## Calculated Poisson's ratio, Young's modulus and formation energy for crystals of four elements

Below are 12 crystals of four elements. For each, Poisson's ratio, Young's modulus and formation energy were computed with optPBE-vdW in VASP.

```
crystal             Poisson's ratio  Young's modulus (GPa)  formation energy (eV/atom)
KLiTa2O6 (Fm-3m)              0.252                  287.6                     -2.8422
Sn4TeSeS6 (R3m)               0.253                   54.4                     -0.4142
Mg2GeSnO6 (R3)                0.265                  213.6                     -2.3085
ZnAlSbSe (R3m)                0.270                   66.2                     -0.4602
ZnAlPSe (R3m)                 0.270                   93.5                     -0.7128
Zn3Be2Se4S (I-4m2)            0.276                   87.0                     -0.7966
ZnAlSeN (R3m)                 0.291                  124.2                     -0.6477
Al2Si2TeS (P2/m)              0.301                   37.5                     -0.5045
Zn2AlAuTe4 (I-42m)            0.310                   50.6                     -0.3816
Zn2AlAgTe4 (I-42m)            0.310                   47.7                     -0.4164
SiBPN4 (R3)                   0.314                  228.0                     -0.8658
NaZn2AlTe4 (I-42m)            0.345                   31.8                     -0.5598
```

Crystals with a higher Young's modulus tend to have a lower formation energy. Exceptions exist. Take Sn4TeSeS6: its Young's modulus, 54.4 GPa, is higher than that of NaZn2AlTe4, 31.8 GPa. Yet its formation energy, -0.4142 eV/atom, is higher than that of NaZn2AlTe4, -0.5598 eV/atom. Compare also ZnAlSeN and Zn3Be2Se4S. ZnAlSeN has the higher Young's modulus: 124.2 GPa, while Zn3Be2Se4S has 87.0 GPa. Its formation energy is nevertheless higher: -0.6477 eV/atom, while Zn3Be2Se4S has -0.7966 eV/atom. Zn2AlAuTe4 has the highest formation energy in the table, -0.3816 eV/atom. KLiTa2O6 has the lowest formation energy, -2.8422 eV/atom.